# Table of calculated mean nearest-neighbour distance, band gap and density: crystals that contain sulfur

This table gives calculated values, not measured ones: the mean nearest-neighbour distance, band gap and density of 12 crystals that contain sulfur, obtained with PBEsol in VASP. The formula alone fixes the mean atomic mass, so this column is not a calculated result.

| crystal | mean nearest-neighbour distance (Å) | band gap (eV) | density (g/cm³) | mean atomic mass (u) |
|---|---|---|---|---|
| GaCuSO (P3m1) | 2.1013 | 0.000 | 5.072 | 45 |
| Cu5TeS4 (Cm) | 2.2415 | 0.000 | 5.265 | 57 |
| AlWS4 (Cmmm) | 2.3452 | 0.000 | 5.048 | 57 |
| Zn3Ga3SbAs2S3 (Cm) | 2.3840 | 0.501 | 4.862 | 64 |
| HfSn3S8 (Pmmm) | 2.4277 | 0.000 | 4.909 | 66 |
| Hf3SnS8 (I-42m) | 2.4765 | 0.977 | 6.293 | 76 |
| Cd5Hg2S7 (R3m) | 2.5299 | 0.349 | 5.632 | 85 |
| NbTeS (F-43m) | 2.5694 | 0.000 | 5.882 | 84 |
| Cd2Hg2Te2SeS (Pmm2) | 2.6493 | 0.000 | 6.753 | 124 |
| CdSnS2 (Pmmm) | 2.7399 | 0.000 | 5.638 | 74 |
| HgSnS2 (P4/mmm) | 2.7929 | 0.000 | 7.301 | 96 |
| CdPb3Te2SeS (P1) | 2.9817 | 0.446 | 8.009 | 138 |

- The mean nearest-neighbour distance ranges from 2.1013 Å for GaCuSO to 2.9817 Å for CdPb3Te2SeS.
- A higher mean atomic mass tends to go with a larger mean nearest-neighbour distance in this table.
- Counter to this tendency, the mean nearest-neighbour distance of Cd5Hg2S7 (2.5299 Å) is smaller than that of CdSnS2 (2.7399 Å), even though the mean atomic mass of Cd5Hg2S7 is higher (85 u vs 74 u).